Computed band gaps of selected crystals of four elements

Using HSEsol in VASP, I worked out the band gaps for 12 crystals of four elements, and these calculated values make up the table below. All structures had first been relaxed with r2SCAN, and these relaxed structures were then used for the calculations. It should be said that the mean atomic mass is taken from the formula and is not an output of the calculations.

| crystal | mean atomic mass (u) | band gap (eV) |
|---|---|---|
| ZnIn2SnSb4 (Pmm2) | 112.60 | 0.000 |
| PtRuSiGe (Pmn2_1) | 99.22 | 0.000 |
| Sr2FeBiO6 (P4/mmm) | 53.61 | 0.000 |
| Cd2SnPb2S5 (R3m) | 91.82 | 0.939 |
| Cd5TeSe2S2 (I-4m2) | 91.17 | 1.239 |
| CuAg5As2S8 (C2) | 63.08 | 1.353 |
| Al5GaAs3P3 (P3m1) | 43.53 | 1.913 |
| LaYIn2O6 (P4/mmm) | 55.35 | 2.969 |
| Ba2TiSnO6 (P4/mmm) | 53.72 | 3.916 |
| MnH4Br2O2 (C2/m) | 27.86 | 4.348 |
| ZrHfTi2O8 (Cm) | 41.12 | 4.950 |
| LiSiBO4 (I-4) | 15.69 | 8.485 |

Averaged over the 6 crystals that contain oxygen, the band gap is 4.111 eV, compared with 0.907 eV for the rest. On the whole, crystals with a larger band gap have a lower mean atomic mass, although the pattern is not perfect. Cd5TeSe2S2 goes against this. Its band gap is larger than that of Sr2FeBiO6 (1.239 eV against 0.000 eV), yet its mean atomic mass is higher (91.17 u against 53.61 u).